We look at 6 point defects in crystals that contain antimony in this table. The columns hold the gap between filled and empty levels and outward shift of the neighbours. Every value was calculated with the unnamed code using r2SCAN+D3(BJ).

\begin{tabular}{lrrrr}
\hline
crystal & crystal structure & defect & gap between filled and empty levels (eV) & mean outward shift of neighbours (Å) \\
\hline
BiSb3Te6 & Cm & Te vacancy (site 2 of 6), cell of 29 atoms & 0.531 & -0.2 \\
BiSb5Te9 & Cm & Te vacancy (site 4 of 9), cell of 29 atoms & 0.458 & -0.2 \\
Bi3Sb3Te5Se4 & Cm & Te-on-Se antisite (next to 1 Bi and 2 Sb), cell of 30 atoms & 0.449 & 0.0 \\
Bi3SbTe6 & Pm & Bi vacancy (site 3 of 3), cell of 29 atoms & 0.000 & 0.0 \\
Bi2Sb4Te9 & Cm & Bi vacancy (site 2 of 2), cell of 29 atoms & 0.000 & 0.0 \\
Bi3SbTe5Se & R3m & Bi vacancy (site 1 of 3), cell of 29 atoms & 0.000 & 0.0 \\
\hline
\end{tabular}

Now compare gap between filled and empty levels and outward shift of the neighbours. Crystals with a larger gap between filled and empty levels mostly have a smaller outward shift of the neighbours. This is a tendency, not a strict rule.